# Table of density of states near the Fermi level, distance to the site's neighbours and change in volume per atom for point defects in crystals that contain silver

Each of the 13 point defects in crystals that contain silver in this table has its density of states near the Fermi level, distance to the site's neighbours and change in volume per atom given, calculated with HSE06 in the unnamed code.

```
crystal	crystal structure	defect	DOS within 0.4 eV of the Fermi level (states/eV per atom)	mean distance to neighbours (Å)	change in volume (%)
Ca2In8Ag	P4/mmm	Ge-doped, cell of 44 atoms	0.37	3.292	-0.63
AgBF5	P4/n	10% O	0.21	1.964	-2.42
BaMgAgGe2	I-4m2	Zn-doped, cell of 45 atoms	0.24	2.750	0.27
Ag4SnBi	F-43m	Si-doped, cell of 24 atoms	0.28	3.353	-2.11
Ag3Pt	Cu3Au type	Co-doped, cell of 32 atoms	0.22	2.868	-0.10
In2Ag	I4/mcm	Au-doped, cell of 24 atoms	0.34	2.939	-0.25
TiAg	P4/nmm	Zr-doped, cell of 32 atoms	0.32	2.932	1.29
Ag2HgSnTe2Se2	Fmm2	In-doped, cell of 32 atoms	0.19	2.699	-0.45
AgPtBi2	P-3m1	Sb-doped, cell of 36 atoms	0.31	2.846	-0.46
Ag3Au	I4/mmm	In-doped, cell of 32 atoms	0.23	2.952	0.79
AgPt3	Cu3Au type	8.33% Ga	0.55	2.781	-0.07
BaAg2Ge2	I4/mmm	25% Ga	0.31	2.709	0.69
Ag	P6_3/mmc	Zn-doped, cell of 36 atoms	0.21	2.898	-0.53
```

Sorting by density of states near the Fermi level does not bring the change in volume per atom into any clear order. The change in volume per atom ranges from -2.42 % for AgBF5 with 10% O up to 1.29 % for Zr-doped TiAg.